We calculate the density of states near the Fermi level and Fermi velocity of 11 crystals of three elements with BLYP, using SIESTA, and collect the results below. A prior PBEsol relaxation fixes the structures used here.

```
crystal     structure  DOS within 0.2 eV of the Fermi level (states/eV per atom)  mean Fermi velocity (×10⁵ m/s)
LiMgBi   half-Heusler                                                        0.2                           6.400
InAgSn           Imm2                                                        0.4                          10.559
InPd2Ge          C222                                                        0.5                           6.050
Ni2AgSn       Heusler                                                        0.5                           6.469
Fe2NiPt          Pmmm                                                        0.6                           4.310
Fe2PdPt          Pmmm                                                        0.6                           4.481
MnNi2Sn       Heusler                                                        0.7                           4.389
Nb2VRe           P2/m                                                        0.7                           5.311
Mn2CoNi        P4/mmm                                                        0.8                           2.550
NiCu2Pt            Cm                                                        0.9                           2.784
ZrNb2Re          P2/m                                                        1.0                           4.529
```

In general, where the Fermi velocity is higher, the density of states near the Fermi level is lower. One exception is ZrNb2Re compared with Fe2NiPt. Its Fermi velocity is higher (4.529 ×10⁵ m/s against 4.310 ×10⁵ m/s), while its density of states near the Fermi level is higher (1.0 states/eV per atom against 0.6 states/eV per atom). Fe2PdPt and ZrNb2Re have nearly the same Fermi velocity, 4.481 ×10⁵ m/s and 4.529 ×10⁵ m/s, but clearly different densities of states near the Fermi level, 0.6 states/eV per atom and 1.0 states/eV per atom. ZrNb2Re has the highest density of states near the Fermi level in the table, at 1.0 states/eV per atom, and LiMgBi the lowest, at 0.2 states/eV per atom.